## Overview of electron affinity, ionisation energy and minimum direct gap in films that contain magnesium

Below are the electron affinity, ionisation energy and minimum direct gap of 6 films that contain magnesium. Every value was computed with WC using SIESTA. The crystal structures were relaxed beforehand with r2SCAN.

| crystal | crystal structure | film | electron affinity (eV) | ionisation energy (eV) | minimum direct gap (eV) |
|---|---|---|---|---|---|
| MgCd2S3(100) | Pmn2_1 | 4.1 Å | 3.5 | 6.30 | 2.79 |
| MgTi2O5(001) | Cmcm | 15.0 Å | 3.7 | 5.92 | 2.60 |
| MgHgTe2(11-20) | R3m | 4.6 Å | 3.3 | 5.54 | 2.23 |
| MgZn4Te5(11-20) | R3m | 6.5 Å | 3.5 | 5.36 | 2.08 |
| Mg2SnS3(10-10) | P-3m1 | 13.1 Å | 3.0 | 4.17 | 1.19 |
| Mg4ZnO5(100) | C2/m | 4.3 Å | 3.6 | 4.13 | 0.59 |

Sorting the crystals by ionisation energy gives exactly the same order as sorting them by minimum direct gap, with no exceptions.